## Distance to the site's neighbours, maximum gap near the Fermi level and change in volume per atom calculated for cadmium-doped crystals

Using the unnamed code, the distance to the site's neighbours, maximum gap near the Fermi level and change in volume per atom were calculated at the r2SCAN level for 10 cadmium-doped crystals, and the values are summarised in the following table.

```
crystal	crystal structure	defect	mean distance to neighbours (Å)	max. gap near the Fermi level (eV)	change in volume (%)
Sc4C3	I-43d	Cd-doped, cell of 28 atoms	2.329	0.675	0.243
AlGa2InAs4	P-4m2	Cd-doped, cell of 32 atoms	2.614	0.751	-0.216
Ag3SO4F	P-43m	Cd-doped, cell of 36 atoms	2.324	1.024	0.794
ZnO	rock salt	Cd-doped, cell of 32 atoms	2.255	1.194	2.271
Al4GaAs5	Cm	Cd-doped, cell of 50 atoms	2.600	1.702	0.780
BiVO4	I4_1/a	Cd-doped, cell of 24 atoms	2.430	2.352	-3.095
ZnGa2O4	spinel	Cd-doped, cell of 56 atoms	2.113	3.091	1.324
ZnWO4	P2/c	Cd-doped, cell of 24 atoms	2.236	3.359	3.717
Si3N4	P6_3/m	Cd-doped, cell of 42 atoms	2.076	4.258	3.628
SiO2	rutile	Cd-doped, cell of 48 atoms	2.038	5.866	4.090
```

The maximum gap near the Fermi level broadly decreases as the distance to the site's neighbours increases across the table. The comparison of Cd-doped Al4GaAs5 with Cd-doped Sc4C3 runs counter to this trend. Although Cd-doped Al4GaAs5 has the larger distance to the site's neighbours of the two (2.600 Å against 2.329 Å), its maximum gap near the Fermi level is larger (1.702 eV against 0.675 eV). Of the crystals considered, Cd-doped SiO2 has the largest maximum gap near the Fermi level, at 5.866 eV, whereas Cd-doped Sc4C3, at 0.675 eV, has the smallest.